Set: 10 crystals of space group P-3m1. Quantities: band gaps. Source: LDA (VWN) calculations in FLEUR MaX-R8.1. Relaxation of the structures preceded these runs and used PBEsol. The mean atomic mass is not a calculated result. It follows from the formula.

```
crystal    mean atomic mass (u)  band gap (eV)
Mg3P2                     26.97           1.09
ScGaCu2O4                 38.22           1.07
Mg3As2                    44.55           0.82
GaIn2N3                   56.90           0.29
Mg3Sb2                    63.29           0.15
Sc3AuRh2                  89.61           0.00
Zr2TaC3                   66.57           0.00
Mg3Bi2                    98.17           0.00
Ta2CrC3                   74.99           0.00
CoCu                      61.24           0.00
```

A higher mean atomic mass usually goes with a smaller band gap in this table. Compare Mg3Sb2 and CoCu. Mg3Sb2 has the higher mean atomic mass, 63.29 u against 61.24 u. Its band gap, 0.15 eV, is still larger than the 0.00 eV of CoCu. One element changes down a group: Mg3P2 1.09 eV, Mg3As2 0.82 eV, Mg3Sb2 0.15 eV, Mg3Bi2 0.00 eV. The band gap falls at each step.